## Crystals that contain titanium and their calculated volume per atom, minimum optical phonon frequency and electronic permittivity

The entries in the table are the volume per atom, minimum optical phonon frequency and electronic permittivity of 14 crystals that contain titanium, computed with PBE in VASP 6.6.1. The mean atomic mass is simply obtained from the formula, whereas the other values come from the calculations.

```json
[
  {"crystal": "TiO2", "structure": "P2_1/c", "mean atomic mass (u)": 27, "volume per atom (Å³)": 9.966, "min. optical phonon at Γ (cm⁻¹)": 130, "electronic relative permittivity": 7.561},
  {"crystal": "TiGeO4", "structure": "P2_1/c", "mean atomic mass (u)": 31, "volume per atom (Å³)": 10.233, "min. optical phonon at Γ (cm⁻¹)": -31, "electronic relative permittivity": 6.262},
  {"crystal": "TiCO4", "structure": "I4_1/amd", "mean atomic mass (u)": 21, "volume per atom (Å³)": 8.618, "min. optical phonon at Γ (cm⁻¹)": 113, "electronic relative permittivity": 6.220},
  {"crystal": "BaTi2PbO6", "structure": "Amm2", "mean atomic mass (u)": 54, "volume per atom (Å³)": 13.301, "min. optical phonon at Γ (cm⁻¹)": 37, "electronic relative permittivity": 6.206},
  {"crystal": "ScTiTaO6", "structure": "P4_2nm", "mean atomic mass (u)": 41, "volume per atom (Å³)": 11.637, "min. optical phonon at Γ (cm⁻¹)": -33, "electronic relative permittivity": 6.128},
  {"crystal": "TiSnO4", "structure": "Cmmm", "mean atomic mass (u)": 38, "volume per atom (Å³)": 11.652, "min. optical phonon at Γ (cm⁻¹)": -140, "electronic relative permittivity": 5.855},
  {"crystal": "TiGe2SnO6", "structure": "Amm2", "mean atomic mass (u)": 41, "volume per atom (Å³)": 13.357, "min. optical phonon at Γ (cm⁻¹)": -195, "electronic relative permittivity": 5.778},
  {"crystal": "ZrTiGe2O6", "structure": "P4mm", "mean atomic mass (u)": 38, "volume per atom (Å³)": 13.855, "min. optical phonon at Γ (cm⁻¹)": -182, "electronic relative permittivity": 5.718},
  {"crystal": "SrCaTi2O6", "structure": "Amm2", "mean atomic mass (u)": 32, "volume per atom (Å³)": 12.017, "min. optical phonon at Γ (cm⁻¹)": 77, "electronic relative permittivity": 5.443},
  {"crystal": "TiGe3O8", "structure": "Immm", "mean atomic mass (u)": 33, "volume per atom (Å³)": 10.018, "min. optical phonon at Γ (cm⁻¹)": 92, "electronic relative permittivity": 5.328},
  {"crystal": "BaMgTi2O6", "structure": "Amm2", "mean atomic mass (u)": 35, "volume per atom (Å³)": 13.026, "min. optical phonon at Γ (cm⁻¹)": -69, "electronic relative permittivity": 4.997},
  {"crystal": "Ca2ZrTiO6", "structure": "Pmm2", "mean atomic mass (u)": 32, "volume per atom (Å³)": 13.757, "min. optical phonon at Γ (cm⁻¹)": 74, "electronic relative permittivity": 4.416},
  {"crystal": "TiBe2GeO6", "structure": "R3", "mean atomic mass (u)": 23, "volume per atom (Å³)": 9.923, "min. optical phonon at Γ (cm⁻¹)": 107, "electronic relative permittivity": 4.300},
  {"crystal": "TiO2", "structure": "Fd-3m", "mean atomic mass (u)": 27, "volume per atom (Å³)": 24.730, "min. optical phonon at Γ (cm⁻¹)": 30, "electronic relative permittivity": 3.224}
]
```

If the crystals are compared in pairs, the one with the higher mean atomic mass mostly has the lower minimum optical phonon frequency. The trend does not hold for BaTi2PbO6 and BaMgTi2O6. With 54 u, BaTi2PbO6 has the higher mean atomic mass (against 35 u for BaMgTi2O6), but its minimum optical phonon frequency is higher: 37 cm⁻¹ against -69 cm⁻¹. Of the crystals listed, TiO2 (P2_1/c) has the highest minimum optical phonon frequency, 130 cm⁻¹, and TiGe2SnO6 the lowest, -195 cm⁻¹.

The phonon frequencies are collected in the table. Following common practice, an imaginary frequency is written with a negative sign, and its presence means that this form of the structure is not stable.